# Calculated ionisation energy, band gap and mean nearest-neighbour distance of films with (10-10) faces

Listed below are 8 films with (10-10) faces together with their ionisation energy, band gap and mean nearest-neighbour distance. Each value comes from a calculation with PBE in GPAW.

| crystal | crystal structure | film | ionisation energy (eV) | band gap (eV) | mean nearest-neighbour distance (Å) |
|---|---|---|---|---|---|
| BN(10-10) | wurtzite | 6.6 Å | 5.76 | 4.5 | 1.4227 |
| BP(10-10) | wurtzite | 13.9 Å | 4.96 | 0.5 | 1.9310 |
| ZnS(10-10) | P6_3mc | 10.0 Å | 5.84 | 1.9 | 2.2824 |
| Zn2SeS(10-10) | P6_3mc | 3.4 Å | 5.78 | 2.2 | 2.2947 |
| AlP(10-10) | wurtzite | 10.1 Å | 5.70 | 1.8 | 2.3369 |
| CdSe(10-10) | – | 8 Å, Se at the surface | 5.71 | 1.3 | 2.6023 |
| HgSe(10-10) | P3_221 | 4.9 Å | 5.27 | 0.9 | 2.6585 |
| BaLiBi(10-10) | P-62m | 7.3 Å | 2.78 | 0.4 | 3.2012 |

The ionisation energy and the band gap mostly move in the same direction. A crystal with a higher ionisation energy usually also has a larger band gap. One exception: ZnS(10-10) has a higher ionisation energy than BN(10-10) (5.84 eV against 5.76 eV), while the band gap of ZnS(10-10) is smaller (1.9 eV against 4.5 eV). Two crystals with nearly equal ionisation energy are BN(10-10) (5.76 eV) and CdSe(10-10) (5.71 eV). Their band gap still differs clearly: 4.5 eV for BN(10-10), 1.3 eV for CdSe(10-10).